## Calculated ionisation energy, electron affinity and band gap, single layers

The following table holds ionisation energy, electron affinity and band gap of 9 single layers, as computed with LDA in GPAW 26.7.0 with local orbitals. The structures come from an earlier relaxation with r2SCAN+D3(BJ), a different method from the one used here.

<table>
<tr><th>crystal</th><th>ionisation energy (eV)</th><th>electron affinity (eV)</th><th>band gap (eV)</th></tr>
<tr><td>PbF4</td><td>10.4</td><td>7.750</td><td>2.64</td></tr>
<tr><td>SnF4</td><td>10.5</td><td>6.638</td><td>3.86</td></tr>
<tr><td>Bi2S3</td><td>6.4</td><td>5.397</td><td>1.01</td></tr>
<tr><td>TiS3</td><td>5.5</td><td>5.323</td><td>0.20</td></tr>
<tr><td>SnPbI6</td><td>6.1</td><td>5.285</td><td>0.77</td></tr>
<tr><td>WS3</td><td>5.9</td><td>4.644</td><td>1.26</td></tr>
<tr><td>SiS</td><td>4.8</td><td>4.585</td><td>0.18</td></tr>
<tr><td>MoS2</td><td>6.2</td><td>4.562</td><td>1.60</td></tr>
<tr><td>WMoTe2S2</td><td>5.3</td><td>4.032</td><td>1.28</td></tr>
</table>

The ionisation energy spans from 4.8 eV for SiS to 10.5 eV for SnF4. We see a general tendency for a larger electron affinity to go with a higher ionisation energy. Not every pair follows the pattern. For TiS3 and MoS2, the electron affinities are 5.323 eV and 4.562 eV, so TiS3 has the larger electron affinity, yet the ionisation energies are 5.5 eV and 6.2 eV, and the ionisation energy of TiS3 is the lower one.